### Data set on films that contain lithium: electron affinity, band gap and ionisation energy

Listed below are 6 films that contain lithium and their electron affinity, band gap and ionisation energy, each computed in Quantum ESPRESSO with LDA. Prior to these calculations, the structures had been relaxed using PBE.

| crystal | crystal structure | film | electron affinity (eV) | band gap (eV) | ionisation energy (eV) |
|---|---|---|---|---|---|
| LiCl(10-10) | wurtzite | 3.4 Å | 1.93 | 5.9 | 7.821 |
| LiBC5(010) | – | 12 Å, C at the surface | 5.25 | 0.2 | 5.457 |
| Li4SeS(11-20) | R-3m | 10.4 Å | 2.50 | 3.0 | 5.480 |
| LiNbO3(11-20) | R3c | 10.4 Å | 3.90 | 3.1 | 6.993 |
| Li2CO3(001) | C2/c | 11.5 Å | 1.35 | 5.0 | 6.368 |
| LiBeAs(100) | P4/nmm | 11.3 Å | 3.24 | 1.2 | 4.413 |

The ionisation energies range from 4.413 eV for LiBeAs(100) to 7.821 eV for LiCl(10-10). The band gaps roughly follow the ionisation energies, with the larger band gaps found mostly among the crystals of higher ionisation energy. Compare LiBC5(010) and LiBeAs(100): the ionisation energy is higher for LiBC5(010) (5.457 eV against 4.413 eV), whereas the band gap of LiBC5(010) is smaller (0.2 eV against 1.2 eV). This does not follow the tendency. The ionisation energy hardly distinguishes LiBC5(010) from Li4SeS(11-20), at 5.457 eV and 5.480 eV, whereas their band gaps differ markedly, 0.2 eV against 3.0 eV.